## Table of minimum direct gap and surface energy for films with (110) faces

Below are the minimum direct gap and surface energy of 8 films with (110) faces. The values come from PBEsol calculations done in the unnamed code, not from measurement.

\begin{tabular}{lrrrr}
\hline
crystal & crystal structure & film & minimum direct gap (eV) & surface energy (J/m²) \\
\hline
SnPb4Se5(110) & I4/mmm & 6.1 Å & 0.912 & 0.19 \\
Cs3AlF6(110) & Fm-3m & 13.0 Å & 5.165 & 0.23 \\
CuBSe2(110) & I-42d & 7.4 Å & 1.083 & 0.35 \\
KF(110) & rock salt & 20.6 Å & 4.828 & 0.42 \\
SrF2(110) & fluorite & 10.2 Å & 5.603 & 0.58 \\
SiO2(110) & rutile & 11.9 Å & 3.967 & 1.31 \\
ZrO2(110) & P2\_1/c & 7.3 Å & 3.800 & 1.31 \\
TiO2(110) & I4\_1/amd & 4.0 Å & 1.894 & 1.59 \\
\hline
\end{tabular}

We see no clear connection between the minimum direct gap and the surface energy among these crystals.